Calculated values of minimum direct gap, effective electron mass and volume per atom for 11 crystals that contain indium are given below. All runs used r2SCAN+D3(BJ) in the unnamed plane-wave code.

\begin{tabular}{lrrrr}
\hline
crystal & structure & minimum direct gap (eV) & electron mass (mₑ) & volume per atom (Å³) \\
\hline
BaInIO2 & Cmcm & 2.93 & 0.40 & 25.43 \\
Ga3InTe4 & P3m1 & 0.87 & 0.33 & 31.67 \\
AlInCu2Se4 & P-3m1 & 1.14 & 0.31 & 23.66 \\
Zn3AlInO6 & R3m & 1.90 & 0.27 & 11.33 \\
AlGa2In3P6 & Cm & 1.55 & 0.24 & 22.64 \\
InSbS & C2/m & 1.60 & 0.20 & 29.56 \\
In2SeS & P6\_3mc & 1.06 & 0.15 & 28.06 \\
AlGaIn4P6 & Cm & 1.50 & 0.13 & 23.54 \\
In8TeSe6S & Cm & 0.83 & 0.12 & 30.02 \\
In4Te2SeS & P3m1 & 0.46 & 0.11 & 31.92 \\
AlGa2In3Sb6 & C2 & 0.42 & 0.03 & 31.52 \\
\hline
\end{tabular}

Crystals with a larger effective electron mass mostly had a larger minimum direct gap as well. Ga3InTe4 and InSbS were one exception. Although Ga3InTe4 had the larger effective electron mass (0.33 mₑ, against 0.20 mₑ for InSbS), its minimum direct gap of 0.87 eV was smaller than the 1.60 eV of InSbS. For AlInCu2Se4 and AlGa2In3P6 the tendency did not hold either. The effective electron mass was 0.31 mₑ for AlInCu2Se4 and 0.24 mₑ for AlGa2In3P6, so the effective electron mass of AlInCu2Se4 was larger. The minimum direct gap was 1.14 eV for AlInCu2Se4 and 1.55 eV for AlGa2In3P6, so the minimum direct gap of AlInCu2Se4 was smaller.